Calculations with PBEsol in the unnamed plane-wave code were carried out for 14 crystals that contain molybdenum. The resulting Debye temperature and shear modulus are summarized in the table.

| crystal | structure | elastic Debye temperature (K) | shear modulus (GPa) |
|---|---|---|---|
| AgIrRuMo | P3m1 | 354 | 94 |
| NbRu4Mo | C2/m | 363 | 78 |
| NbIr2Mo5 | P-4m2 | 405 | 118 |
| Ti3Al2Mo3 | R32 | 409 | 60 |
| CoNi2Mo2Si4 | P3m1 | 447 | 66 |
| Ti2NbMoN2 | Imm2 | 467 | 73 |
| Ta2MoN3 | P-62m | 505 | 143 |
| MoSnO4 | I4_1md | 544 | 90 |
| NbCo6Mo | P-6m2 | 560 | 143 |
| TiMoN | I-4m2 | 589 | 121 |
| TaMoN2 | Pmm2 | 621 | 205 |
| ZrMo3N4 | P-3m1 | 758 | 219 |
| MoB | I4_1/amd | 762 | 219 |
| Ti3MoN4 | P-6m2 | 847 | 190 |

Crystals with a higher shear modulus tend to have a higher Debye temperature as well. The tendency does not hold for AgIrRuMo and CoNi2Mo2Si4. With a shear modulus of 94 GPa, AgIrRuMo exceeds CoNi2Mo2Si4 (66 GPa), but its Debye temperature, 354 K, is lower than that of CoNi2Mo2Si4, 447 K. The synthesizability of these crystals is not addressed by calculations of this kind, and some are known only on paper.